# Crystals that contain cobalt and their volume per atom and Young's modulus

The table lists the volume per atom and Young's modulus of 18 crystals that contain cobalt. All values were calculated with MACE-MPA-0 in MACE.

| crystal | structure | volume per atom (Å³) | Young's modulus (GPa) |
|---|---|---|---|
| Cs4MnCoS4 | I222 | 33.182 | 18.9 |
| Mn2CoAgSb2 | R3m | 19.418 | 70.2 |
| Al3Co | P-3m1 | 14.046 | 105.8 |
| CoCuAgRh | P1 | 13.978 | 127.8 |
| Fe3Co2Cu7 | P-4m2 | 11.939 | 159.3 |
| MnCoPd6 | P4/mmm | 15.034 | 161.9 |
| MnCoGe2 | C2/m | 13.642 | 165.9 |
| TaAl2Co3 | Pmma | 12.629 | 192.2 |
| CoCuPt2 | P2/m | 13.892 | 217.1 |
| CoIr3Si4 | Pm | 13.788 | 228.2 |
| Co3PdSi4 | R3 | 11.531 | 238.3 |
| FeCo3Pt4 | P-4m2 | 13.687 | 249.2 |
| La3Al2CoO9 | P4/mmm | 11.259 | 250.8 |
| VCo6Si6 | P6/mmm | 11.600 | 252.6 |
| FeCoNi9Pt | P4mm | 11.474 | 260.2 |
| CoNi3B2 | C2 | 8.774 | 269.4 |
| Co7Ni2 | P-31m | 10.935 | 277.9 |
| CoNi2Ru | Cmmm | 11.863 | 292.0 |

Crystals with a larger volume per atom mostly have a lower Young's modulus. An exception is CoCuPt2. Its volume per atom of 13.892 Å³ is larger than the 11.939 Å³ of Fe3Co2Cu7. Its Young's modulus of 217.1 GPa is higher than the 159.3 GPa of Fe3Co2Cu7. The mean volume per atom is 20.319 Å³ for the 4 crystals that contain manganese. It is 12.242 Å³ for the others.